# Point defects in crystals that contain nickel: outward shift of the neighbours and maximum shift of a host atom

The outward shift of the neighbours and maximum shift of a host atom of 6 point defects in crystals that contain nickel are shown below. They were computed with the chgnet package at the CHGNet 0.3.0 level.

| crystal | crystal structure | defect | mean outward shift of neighbours (Å) | max. shift of a host atom (Å) |
|---|---|---|---|---|
| NiCu | R-3m | Ni-on-Cu antisite, cell of 32 atoms | −0.008 | 0.008 |
| Mn3Ni2Si | Fd-3m | Si-on-Ni antisite, cell of 24 atoms | 0.005 | 0.085 |
| NiWO4 | P2/c | W-on-Ni antisite, cell of 24 atoms | 0.001 | 0.098 |
| KNiF3 | cubic perovskite | F vacancy, cell of 39 atoms | 0.053 | 0.105 |
| Ti2MnNiO6 | R3 | Mn vacancy, cell of 39 atoms | 0.094 | 0.148 |
| MnNiF4 | Cmmm | F vacancy (next to 1 Mn and 2 Ni), cell of 23 atoms | 0.159 | 0.258 |

The maximum shift of a host atom of the F vacancy in MnNiF4 is 0.258 Å. This is the largest value in the table. The maximum shift of a host atom of the Ni-on-Cu antisite in NiCu is the smallest, at 0.008 Å. Crystals with a larger maximum shift of a host atom mostly have a larger outward shift of the neighbours as well. The tendency does not hold for the W-on-Ni antisite in NiWO4 and the Si-on-Ni antisite in Mn3Ni2Si. The maximum shift of a host atom of the W-on-Ni antisite in NiWO4 is larger: 0.098 Å against 0.085 Å. But its outward shift of the neighbours is smaller: 0.001 Å against 0.005 Å. Averaged over the 3 crystals that contain manganese, the maximum shift of a host atom is 0.164 Å. Averaged over the others, it is 0.070 Å.